The table lists densities of states near the Fermi level for 6 crystals that contain tin, calculated with SCAN in GPAW. The structures used here are r2SCAN relaxations. The atomic mass column is taken from the chemical formula alone.

```
crystal   structure  mean atomic mass (u)  DOS within 0.2 eV of the Fermi level (states/eV per atom)
Ge7Sn         P-43m                 78.39                                                      0.026
GeSn       wurtzite                 95.67                                                      0.029
PdSn           Pnma                112.56                                                      0.221
SrSnP        P4/nmm                 79.10                                                      0.266
SnC         WC type                 65.36                                                      0.448
HfTi5Sn4       P4/m                 89.27                                                      0.852
```

HfTi5Sn4 has the highest density of states near the Fermi level in the table, 0.852 states/eV per atom, and Ge7Sn the lowest, 0.026 states/eV per atom. Between the density of states near the Fermi level and the mean atomic mass of these crystals no clear connection appears.